Below, 6 films that contain arsenic are listed together with their minimum direct gap, electron affinity, ionisation energy and surface energy. All values were obtained from calculations with PBEsol in VASP.

```
crystal           crystal structure   film  minimum direct gap (eV)  electron affinity (eV)  ionisation energy (eV)  surface energy (J/m²)
GaIn2As2P(010)                   Cm  4.2 Å                    1.658                     3.6                   5.229                    0.5
Al4Sb3As(010)                    Cm  8.6 Å                    1.089                     4.3                   4.998                    0.6
AlGa2In2As5(100)               Imm2  8.2 Å                    0.948                     4.1                   4.937                    0.6
AlGa3As2P2(010)                  Cm  3.9 Å                    1.900                     3.8                   5.500                    0.6
AlGa2AsP2(010)                 Imm2  7.8 Å                    1.532                     4.3                   5.321                    0.8
AlAsN2O(010)                     Cc  5.8 Å                    1.805                     4.4                   6.178                    1.6
```

A higher surface energy is in general accompanied by a larger electron affinity. The 3 crystals that contain phosphorus have a mean electron affinity of 3.9 eV, against 4.3 eV for the remaining ones. The electron affinity ranges from 3.6 eV for GaIn2As2P(010) to 4.4 eV for AlAsN2O(010).